Worked example: volume per atom and Fermi velocity of crystals that contain germanium

The volume per atom and Fermi velocity of 9 crystals that contain germanium appear in the table that follows. They come from calculations with r2SCAN+D3(BJ), carried out in VASP 6.6.1. The mean atomic mass is simply worked out from the formula, and so stands apart from the calculated values.

| crystal | structure | volume per atom (Å³) | mean atomic mass (u) | mean Fermi velocity (×10⁵ m/s) |
|---|---|---|---|---|
| MgGeSb2 | R-3m | 24.38 | 85.11 | 7.7 |
| GeSe2 | R-3m | 23.30 | 76.86 | 3.1 |
| NaGe2 | CdI2 type | 22.79 | 56.08 | 5.2 |
| MgGeAs2 | R-3m | 19.49 | 61.69 | 6.3 |
| MgGeP2 | R-3m | 17.34 | 39.72 | 5.8 |
| Si2GeC | P3m1 | 15.00 | 35.20 | 5.0 |
| ZnGeN2 | P-6m2 | 12.70 | 41.51 | 3.5 |
| GeC | WC type | 10.95 | 42.32 | 10.4 |
| GeC | rock salt | 10.12 | 42.32 | 7.1 |

The volume per atom does not follow the Fermi velocity in any obvious way here.